On the distance to the site's neighbours and change in volume per atom of point defects in crystals that contain copper

For 16 point defects in crystals that contain copper, the distance to the site's neighbours and change in volume per atom were calculated with PBE using VASP, and the results are given in the following table.

\begin{tabular}{lrrrr}
\hline
crystal & crystal structure & defect & mean distance to neighbours (Å) & change in volume (\%) \\
\hline
Cu2HgSiSe4 & I-4 & Ga-doped, cell of 32 atoms & 2.461 & 0.6 \\
Cu2ZnSnS4 & I-42m & Bi-doped, cell of 32 atoms & 2.652 & 1.4 \\
Al3NiCu & P3m1 & Si-doped, cell of 30 atoms & 2.655 & -0.7 \\
Ba2CuSeO2 & P4/mmm & Cl-doped, cell of 24 atoms & 2.252 & 3.9 \\
Al4CuIr & I422 & Ga-doped, cell of 24 atoms & 2.661 & 1.5 \\
Cu5AgSn2 & Pmm2 & 12.5\% Ga & 2.757 & -1.5 \\
InCuSe2 & R3m & 25\% I & 3.119 & 10.9 \\
Cu3Pt2Ir & P3m1 & 25\% Ga & 2.662 & -0.4 \\
Cr4AlCuS8 & F-43m & Br-doped, cell of 28 atoms & 2.578 & 1.0 \\
Zr3Cu4Si2 & P-62m & Al-doped, cell of 27 atoms & 2.489 & 0.9 \\
Cu5Au2Pd & P4/mmm & 25\% Hg & 2.735 & 1.5 \\
BaGaCuP2 & I-4m2 & Cd-doped, cell of 25 atoms & 2.629 & 1.9 \\
NiCuAgSn & Pmm2 & 25\% In & 2.824 & -0.1 \\
Cu3AsSe4 & I-42m & 16.7\% Zn & 2.500 & 2.4 \\
GaInCu2Se4 & I-4 & Ag-doped, cell of 32 atoms & 2.618 & 1.6 \\
TiCu & Amm2 & 8.33\% Zr & 2.843 & 1.8 \\
\hline
\end{tabular}

Knowing the change in volume per atom of a crystal in this table gave little indication of its distance to the site's neighbours. The change in volume per atom ranged from −1.5 % for Cu5AgSn2 with 12.5% Ga to 10.9 % for InCuSe2 with 25% I.